**Computed density and formation energy of selected crystals of space group P3m1**

This file covers 10 crystals of space group P3m1. Their density and formation energy are results of calculations with PBE in CP2K, not measured values. With PBE, calculated volumes are usually a little larger than measured, and the densities correspondingly a little too low.

| crystal | density (g/cm³) | formation energy (eV/atom) |
|---|---|---|
| Sr2SbCl | 3.385 | -1.5411 |
| CaTiSO2 | 3.539 | -2.4967 |
| Al2GaN3 | 4.145 | -1.1055 |
| GaIn2P3 | 4.387 | -0.2830 |
| Al2In2Sb2PN | 4.650 | -0.0717 |
| Ge11Sn | 5.083 | 0.0443 |
| Ge5Sn2C | 5.269 | 0.4971 |
| Ti2NbCN2 | 6.215 | -1.3508 |
| MnFeNi | 8.802 | 0.1226 |
| RuWC2 | 10.296 | 0.5205 |

The density ranges from 3.385 g/cm³ for Sr2SbCl to 10.296 g/cm³ for RuWC2. Across the table, the formation energy mostly rises with the density, though not in every case. The tendency does not hold for Ti2NbCN2 and Al2In2Sb2PN. Although the density of Ti2NbCN2 is higher (6.215 g/cm³ compared with 4.650 g/cm³), its formation energy, -1.3508 eV/atom, is lower than that of Al2In2Sb2PN, -0.0717 eV/atom. For the 3 crystals that contain carbon, the density averages 7.260 g/cm³. The other crystals average 4.856 g/cm³.